Minimum optical phonon frequency, volume per atom and density across crystals that contain potassium

For 12 crystals that contain potassium, the table gives the minimum optical phonon frequency, volume per atom and density as CHGNet 0.3.0 calculations in the chgnet package yield them. We derive the mean atomic mass from the formula rather than from the calculations.

| crystal | min. optical phonon at Γ (cm⁻¹) | volume per atom (Å³) | density (g/cm³) | mean atomic mass (u) |
|---|---|---|---|---|
| KZr2BiO6 (P4/mmm) | -200 | 14.5 | 6.03 | 53 |
| KLaSn2O6 (P4/mmm) | -109 | 13.9 | 6.11 | 51 |
| K2La2Zr3O10 (I4/mmm) | -105 | 15.7 | 4.90 | 46 |
| K2La2Hf3O10 (I4/mmm) | -94 | 15.3 | 6.73 | 62 |
| K2AuWF6 (Fm-3m) | -94 | 23.0 | 4.13 | 57 |
| KCdI3 (cubic perovskite) | -41 | 43.2 | 4.09 | 106 |
| K2SeOF4 (Cmcm) | -26 | 17.1 | 3.03 | 31 |
| CsK3Cl4 (Pm-3m) | 30 | 35.4 | 2.30 | 49 |
| K3BrCl2 (P-3m1) | 47 | 29.4 | 2.52 | 45 |
| K4HfCO6 (Imm2) | 49 | 18.3 | 3.35 | 37 |
| K4ZrCO6 (Imm2) | 52 | 18.6 | 2.65 | 30 |
| K2PtC2 (P-3m1) | 53 | 24.2 | 4.09 | 59 |

A higher density usually goes with a lower minimum optical phonon frequency, although the trend is not strict. Compare K2PtC2 with CsK3Cl4: the density of K2PtC2, 4.09 g/cm³, exceeds that of CsK3Cl4, 2.30 g/cm³, yet the minimum optical phonon frequency of K2PtC2, 53 cm⁻¹, is higher than the 30 cm⁻¹ of CsK3Cl4. Of all entries, K2PtC2 shows the highest minimum optical phonon frequency (53 cm⁻¹), while KZr2BiO6 shows the lowest (-200 cm⁻¹).

A minus sign in the phonon frequencies of this table indicates an imaginary frequency, which means the structure is not stable in this form.